Values of mean nearest-neighbour distance, formation energy and density in a set of crystals that contain zinc

The table lists the mean nearest-neighbour distance, formation energy and density of 9 crystals that contain zinc, calculated with PET-MAD-S 1.6+D3(BJ) in UPET 0.3.1. The listed mean atomic mass derives from composition alone, not from the calculations.

```
crystal,structure,mean nearest-neighbour distance (Å),mean atomic mass (u),formation energy (eV/atom),density (g/cm³)
MgZnPF,P-6m2,2.26,34.9,-1.4995,3.430
Zn6SeS5,P3m1,2.33,52.6,-1.0183,4.420
Zn3SeS2,Imm2,2.34,56.5,-0.9866,4.636
Zn4SnSe2S3,R3m,2.40,63.4,-0.7853,4.648
LiZnAs,half-Heusler,2.53,49.1,-0.6508,4.884
ZnSiN2,P3m1,1.77,30.4,-0.7325,4.889
ZnGeN2,P2_1/c,1.88,41.5,-0.3315,5.827
ZnGeN2,P3m1,1.86,41.5,-0.2239,6.048
ZnSnN2,P3m1,2.03,53.0,-0.0658,6.564
```

The density is usually higher where the formation energy is higher. Exceptions exist. One is LiZnAs, whose formation energy of -0.6508 eV/atom is higher than the -0.7325 eV/atom of ZnSiN2, while its density of 4.884 g/cm³ is lower than the 4.889 g/cm³ of ZnSiN2. The highest formation energy in the table belongs to ZnSnN2 (-0.0658 eV/atom), the lowest formation energy to MgZnPF (-1.4995 eV/atom). Along ZnSiN2 -0.7325 eV/atom, ZnGeN2 (P3m1) -0.2239 eV/atom, ZnSnN2 -0.0658 eV/atom, where one element moves down its group, each step brings a rise in formation energy.